Formation energy and mean nearest-neighbour distance of crystals of two elements

For this exercise I calculated the formation energy and mean nearest-neighbour distance of 9 crystals of two elements with PET-OMat-S, running UPET, and collected the results in the table below. Unlike the other columns, the mean atomic mass needs no calculation beyond the formula.

```json
[
  {"crystal": "FeIr3", "structure": "Cu3Au type", "formation energy (eV/atom)": -0.043, "mean nearest-neighbour distance (Å)": 2.6997, "mean atomic mass (u)": 158.13},
  {"crystal": "MnCo2", "structure": "Fmmm", "formation energy (eV/atom)": 0.094, "mean nearest-neighbour distance (Å)": 2.4356, "mean atomic mass (u)": 57.60},
  {"crystal": "ZnS", "structure": "P3m1", "formation energy (eV/atom)": -0.820, "mean nearest-neighbour distance (Å)": 2.3582, "mean atomic mass (u)": 48.72},
  {"crystal": "SiSn", "structure": "I2_12_12_1", "formation energy (eV/atom)": 0.137, "mean nearest-neighbour distance (Å)": 2.5239, "mean atomic mass (u)": 73.40},
  {"crystal": "NiSi", "structure": "P2_13", "formation energy (eV/atom)": -0.398, "mean nearest-neighbour distance (Å)": 2.3605, "mean atomic mass (u)": 43.39},
  {"crystal": "RuGe", "structure": "P6_3/mmc", "formation energy (eV/atom)": 0.262, "mean nearest-neighbour distance (Å)": 2.4323, "mean atomic mass (u)": 86.85},
  {"crystal": "ZnSn", "structure": "Pbca", "formation energy (eV/atom)": 0.089, "mean nearest-neighbour distance (Å)": 2.7012, "mean atomic mass (u)": 92.04},
  {"crystal": "Si5C7", "structure": "P3m1", "formation energy (eV/atom)": 0.428, "mean nearest-neighbour distance (Å)": 1.7668, "mean atomic mass (u)": 18.71},
  {"crystal": "Ga2Au", "structure": "P4/mmm", "formation energy (eV/atom)": -0.135, "mean nearest-neighbour distance (Å)": 2.5906, "mean atomic mass (u)": 112.14}
]
```

The largest mean nearest-neighbour distance in the table belongs to ZnSn (2.7012 Å), the smallest to Si5C7 (1.7668 Å). A higher mean atomic mass tends to come with a larger mean nearest-neighbour distance here, although the pattern is not strict. Compare FeIr3 with ZnSn: with mean atomic mass values of 158.13 u and 92.04 u, the mean atomic mass of FeIr3 is higher. Its mean nearest-neighbour distance, however, is smaller, at 2.6997 Å against 2.7012 Å.